Table of mean nearest-neighbour distance, effective hole mass and band gap, crystals of space group P-3m1

Below are the mean nearest-neighbour distance, effective hole mass and band gap of 13 crystals of space group P-3m1, each obtained from an r2SCAN calculation in VASP.

| crystal | mean nearest-neighbour distance (Å) | hole mass (mₑ) | band gap (eV) |
|---|---|---|---|
| YSc2N3 | 2.3069 | 0.359 | 0.373 |
| Sb2O3 | 2.2411 | 0.799 | 0.627 |
| YGa5N6 | 2.1586 | 0.975 | 1.000 |
| CaAg2S2 | 2.6824 | 0.485 | 1.258 |
| Sc2InN3 | 2.2657 | 0.415 | 1.406 |
| NaIrS2 | 2.5227 | 0.910 | 1.411 |
| Ba2NF | 2.7654 | 2.128 | 1.829 |
| CsAu3Se2 | 2.6806 | 0.589 | 2.267 |
| Nb2Pb4O9 | 2.1178 | 1.538 | 2.699 |
| Ca3HfTi2O9 | 2.0699 | 1.286 | 2.775 |
| KTlI2 | 3.5439 | 1.168 | 3.422 |
| LaYAl2O6 | 1.9436 | 1.775 | 4.152 |
| KTlCl2 | 3.1628 | 1.312 | 4.183 |

Where the band gap is larger, the effective hole mass is usually larger too. Compare KTlI2 and Ba2NF: band gap 3.422 eV against 1.829 eV, effective hole mass 1.168 mₑ against 2.128 mₑ. Despite the larger band gap, KTlI2 has the smaller effective hole mass. Of all entries, Ba2NF shows the largest effective hole mass (2.128 mₑ) and YSc2N3 the smallest effective hole mass (0.359 mₑ).